The table lists the mean nearest-neighbour distance and minimum direct gap of 7 crystals with the antifluorite structure, calculated with rSCAN in GPAW 26.7.0. The mean atomic mass was not calculated but followed directly from the formula of each crystal.

```json
[
  {"crystal": "Li2S", "mean nearest-neighbour distance (Å)": 2.4694, "minimum direct gap (eV)": 4.86, "mean atomic mass (u)": 15.3},
  {"crystal": "Li2Se", "mean nearest-neighbour distance (Å)": 2.5974, "minimum direct gap (eV)": 4.00, "mean atomic mass (u)": 31.0},
  {"crystal": "Li2Te", "mean nearest-neighbour distance (Å)": 2.8279, "minimum direct gap (eV)": 3.70, "mean atomic mass (u)": 47.2},
  {"crystal": "Na2O", "mean nearest-neighbour distance (Å)": 2.3832, "minimum direct gap (eV)": 2.58, "mean atomic mass (u)": 20.7},
  {"crystal": "Na2Te", "mean nearest-neighbour distance (Å)": 3.1596, "minimum direct gap (eV)": 2.55, "mean atomic mass (u)": 57.9},
  {"crystal": "K2Te", "mean nearest-neighbour distance (Å)": 3.5402, "minimum direct gap (eV)": 2.55, "mean atomic mass (u)": 68.6},
  {"crystal": "K2Pt", "mean nearest-neighbour distance (Å)": 3.2739, "minimum direct gap (eV)": 1.59, "mean atomic mass (u)": 91.1}
]
```

A tendency was seen for the mean nearest-neighbour distance to be larger in crystals with a higher mean atomic mass. Compared with Li2S, Na2O had a higher mean atomic mass (20.7 u against 15.3 u) but a smaller mean nearest-neighbour distance (2.3832 Å against 2.4694 Å), contrary to the trend. In the series Li2Te 2.8279 Å, Na2Te 3.1596 Å, K2Te 3.5402 Å, where only one element changed down a group, the mean nearest-neighbour distance increased at each step.